This memo covers 6 elemental crystals. For each one the table gives the Fermi velocity and density of states near the Fermi level, calculated with LDA in FLEUR MaX-R8.1. The geometries come from an earlier relaxation with r2SCAN.

| crystal | structure | mean Fermi velocity (×10⁵ m/s) | DOS within 0.2 eV of the Fermi level (states/eV per atom) |
|---|---|---|---|
| Nb | hcp | 4.702 | 1.40 |
| Ra | bcc | 3.583 | 1.13 |
| K | bcc | 8.240 | 0.76 |
| Sn | hcp | 11.999 | 0.52 |
| Al | P6_3/mmc | 12.698 | 0.40 |
| Ge | I4_1/amd | 13.345 | 0.40 |

Crystals with a higher Fermi velocity tend to have a lower density of states near the Fermi level, though not in every case. I find that Nb and Ra break the tendency. Nb has the higher Fermi velocity (4.702 ×10⁵ m/s to 3.583 ×10⁵ m/s), while its density of states near the Fermi level, 1.40 states/eV per atom, is higher than that of Ra, 1.13 states/eV per atom. Ge has the highest Fermi velocity in the table, at 13.345 ×10⁵ m/s, and Ra the lowest Fermi velocity, at 3.583 ×10⁵ m/s.